Debye temperature, estimated Vickers hardness and effective electron mass for a set of crystals of three elements

Listed below are the Debye temperature, estimated Vickers hardness and effective electron mass of 13 crystals of three elements. All values were obtained from PBEsol calculations in GPAW.

| crystal | elastic Debye temperature (K) | estimated Vickers hardness (GPa) | electron mass (mₑ) |
|---|---|---|---|
| AlGa2As3 (P3m1) | 343.09 | 6.2 | 0.05 |
| Ga3AlAs4 (P-43m) | 339.48 | 6.2 | 0.05 |
| Al2InSb3 (I-4m2) | 247.00 | 3.9 | 0.06 |
| AlGa2As3 (Cmc2_1) | 338.93 | 6.0 | 0.06 |
| Al2InSb3 (Imm2) | 247.55 | 4.0 | 0.06 |
| Al2InAs3 (Imm2) | 319.53 | 5.3 | 0.07 |
| GaAl3As4 (P-43m) | 364.71 | 6.0 | 0.14 |
| InAlN2 (P3m1) | 516.24 | 10.9 | 0.14 |
| Al4SbAs3 (Amm2) | 348.61 | 5.4 | 0.15 |
| Al4AsP3 (P-43m) | 482.42 | 6.6 | 0.29 |
| Si3GeC2 (Cmc2_1) | 765.55 | 17.3 | 0.30 |
| AlB2As3 (Imm2) | 529.36 | 11.6 | 0.33 |
| AlInP2 (P-4m2) | 375.34 | 5.8 | 0.33 |

With some exceptions, the crystals with a higher Debye temperature are also those with a higher estimated Vickers hardness. An exception is AlInP2: its Debye temperature is higher than that of Ga3AlAs4 (375.34 K against 339.48 K), yet its estimated Vickers hardness is lower (5.8 GPa against 6.2 GPa). A mean estimated Vickers hardness of 4.4 GPa is found for the 3 crystals that contain antimony, and one of 8.2 GPa for the rest. Among the listed crystals, the estimated Vickers hardness is highest for Si3GeC2 (17.3 GPa) and lowest for Al2InSb3 (I-4m2) (3.9 GPa).